This exercise uses calculated data for 10 crystals that contain lanthanum. The table gives mean nearest-neighbour distance and density, obtained with AM05 in Quantum ESPRESSO 7.5. The mean atomic masses require no calculation. They are taken from the formulas.

| crystal | structure | mean nearest-neighbour distance (Å) | mean atomic mass (u) | density (g/cm³) |
|---|---|---|---|---|
| La3InC | Pm-3m | 2.8039 | 109 | 6.499 |
| LaMg | CsCl type | 3.3971 | 82 | 4.490 |
| LaZn5 | P6/mmm | 2.6783 | 78 | 7.494 |
| LaSc2 | cubic Laves | 3.3261 | 76 | 4.318 |
| LaMg2 | cubic Laves | 3.2563 | 63 | 3.771 |
| La2MgO4 | I4/mmm | 2.1247 | 52 | 6.468 |
| La2YScO6 | P3m1 | 2.2703 | 51 | 6.003 |
| LaCoO3 | R-3c | 2.0124 | 49 | 7.545 |
| La2MgGeO6 | P4/mmm | 2.0378 | 47 | 6.754 |
| LaH2 | fluorite | 2.4293 | 47 | 5.301 |

The density ranges from 3.771 g/cm³ for LaMg2 to 7.545 g/cm³ for LaCoO3. So LaCoO3 has the highest value, and LaMg2 has the lowest. The density and the mean nearest-neighbour distance are roughly opposed here. A higher density generally comes with a smaller mean nearest-neighbour distance. LaZn5 and La2MgO4 run against this tendency. Although LaZn5 has the higher density (7.494 g/cm³, compared with 6.468 g/cm³ for La2MgO4), its mean nearest-neighbour distance of 2.6783 Å is larger than the 2.1247 Å of La2MgO4. Next, compare La3InC with La2YScO6. This comparison also goes against the tendency. The density is 6.499 g/cm³ for La3InC and 6.003 g/cm³ for La2YScO6, so the density of La3InC is higher. The mean nearest-neighbour distance is 2.8039 Å for La3InC and 2.2703 Å for La2YScO6. Thus the mean nearest-neighbour distance of La3InC is larger than that of La2YScO6. Two crystals can match in the density and still differ in the mean nearest-neighbour distance. For La3InC and La2MgO4 the densities are 6.499 g/cm³ and 6.468 g/cm³. The mean nearest-neighbour distances are 2.8039 Å and 2.1247 Å.